**The mean nearest-neighbour distance and density of crystals that contain carbon**

Using CP2K at the PBEsol level, we obtain the mean nearest-neighbour distance and density for 14 crystals that contain carbon. The table below summarizes them. The calculations do not produce the mean atomic mass. We obtain it from the formula.

```
crystal    structure  mean nearest-neighbour distance (Å)  density (g/cm³)  mean atomic mass (u)
GePb2C           R3m                                 2.44              8.1                   125
Sn7C           P-43m                                 2.53              5.7                   105
Ta6C5           C2/m                                 2.14             14.7                   104
Hf6C5           C2/m                                 2.22             12.9                   103
Ta2Nb4CN2         C2                                 2.15             10.6                    86
HfTaMoC3       P-3m1                                 2.21             12.4                    82
TaNbVCN2          Pm                                 2.05              9.4                    61
Nb3CN2          Immm                                 2.18              8.2                    53
Si8Ge7C        F-43m                                 2.27              3.8                    47
Ti2Mo2CN3        R3m                                 2.11              7.2                    43
GeC        rock salt                                 2.20              6.6                    42
NbSiC2           R3m                                 1.96              4.9                    36
Na2PdC2        P-3m1                                 1.96              3.2                    35
NaCNO            R3m                                 1.52              1.9                    16
```

The mean nearest-neighbour distance and the mean atomic mass largely move together: where the mean nearest-neighbour distance is larger, the mean atomic mass is usually higher too. Si8Ge7C and Ta6C5 depart from the trend. With a mean nearest-neighbour distance of 2.27 Å, Si8Ge7C exceeds Ta6C5 (2.14 Å), yet the mean atomic mass of Si8Ge7C, 47 u, is lower than that of Ta6C5, 104 u. Likewise, GeC reaches a larger mean nearest-neighbour distance than TaNbVCN2 (2.20 Å versus 2.05 Å) and still has a lower mean atomic mass, with 42 u against 61 u. Sn7C shows the largest mean nearest-neighbour distance in the table (2.53 Å), while NaCNO shows the smallest (1.52 Å). The mean nearest-neighbour distance hardly separates Hf6C5 from Nb3CN2 (2.22 Å against 2.18 Å), but the mean atomic mass does: 103 u for Hf6C5, 53 u for Nb3CN2.